# Table of maximum gap near the Fermi level and maximum atomic spin moment for point defects in crystals that contain sulfur

The following 8 point defects in crystals that contain sulfur are shown with maximum gap near the Fermi level and maximum atomic spin moment. The calculations used LDA and were run in CP2K 2026.2. The crystal structures used here were relaxed beforehand with PBEsol.

```
crystal,crystal structure,defect,max. gap near the Fermi level (eV),max. spin moment of an atom (μB)
Al2CS,R3m,"S-on-C antisite, cell of 28 atoms",1.1,0.000
Tl3AsS3,R3m,"Sn-doped, +1.6% biaxial strain in the (0001) plane, cell of 28 atoms",0.5,0.308
Al2CdS4,I-4,"Cd vacancy, cell of 34 atoms",2.4,0.388
Al4Te2SeS,–,"As-doped, sheet, cell of 32 atoms",1.2,0.465
Zn3CdSeS3,R3m,"Sb-doped, cell of 32 atoms",1.1,0.496
ZnS,wurtzite,5.56% Sb,1.4,0.591
K3Na3B2S6,P-1,"Sb-doped, cell of 28 atoms",1.2,0.817
CrAgS2,R3m,"Ag vacancy, cell of 27 atoms",0.5,3.049
```

The maximum gap near the Fermi level does not follow the maximum atomic spin moment in any clear way. At 3.049 μB, the maximum atomic spin moment of the Ag vacancy in CrAgS2 is the largest here. The maximum atomic spin moment of the S-on-C antisite in Al2CS, 0.000 μB, is the smallest.